For 9 crystals of space group P4mm, the density, formation energy and volume per atom given here were obtained from SevenNet-0 calculations carried out with SevenNet.

<table>
<tr><th>crystal</th><th>density (g/cm³)</th><th>formation energy (eV/atom)</th><th>volume per atom (Å³)</th></tr>
<tr><td>ZrHfPt6B</td><td>17.0</td><td>-0.91</td><td>15.779</td></tr>
<tr><td>BaZrS2F2</td><td>5.0</td><td>-2.41</td><td>18.171</td></tr>
<tr><td>HfPbO3</td><td>9.9</td><td>-2.61</td><td>14.555</td></tr>
<tr><td>MgZrO3</td><td>3.7</td><td>-2.75</td><td>14.701</td></tr>
<tr><td>MgTiO3</td><td>3.1</td><td>-2.77</td><td>12.984</td></tr>
<tr><td>MgHfO3</td><td>6.0</td><td>-2.89</td><td>13.993</td></tr>
<tr><td>BaTiO3</td><td>5.7</td><td>-3.14</td><td>13.581</td></tr>
<tr><td>BaSrZrTiO6</td><td>5.5</td><td>-3.18</td><td>13.969</td></tr>
<tr><td>Sr2ZrTiO6</td><td>5.0</td><td>-3.19</td><td>13.714</td></tr>
</table>

The formation energy and the volume per atom tend to rise together: where the formation energy is higher, the volume per atom is mostly larger too. MgTiO3 and BaSrZrTiO6 go against this: MgTiO3 has the higher formation energy of the two (-2.77 eV/atom against -3.18 eV/atom), yet its volume per atom is smaller (12.984 Å³ against 13.969 Å³). Among the entries, ZrHfPt6B has the highest formation energy at -0.91 eV/atom, while Sr2ZrTiO6 has the lowest, at -3.19 eV/atom. The series MgTiO3 -2.77 eV/atom, MgZrO3 -2.75 eV/atom, MgHfO3 -2.89 eV/atom shows no steady trend in the formation energy down the group. The 3 crystals that contain hafnium have a mean formation energy of -2.14 eV/atom, while the remaining ones average -2.91 eV/atom.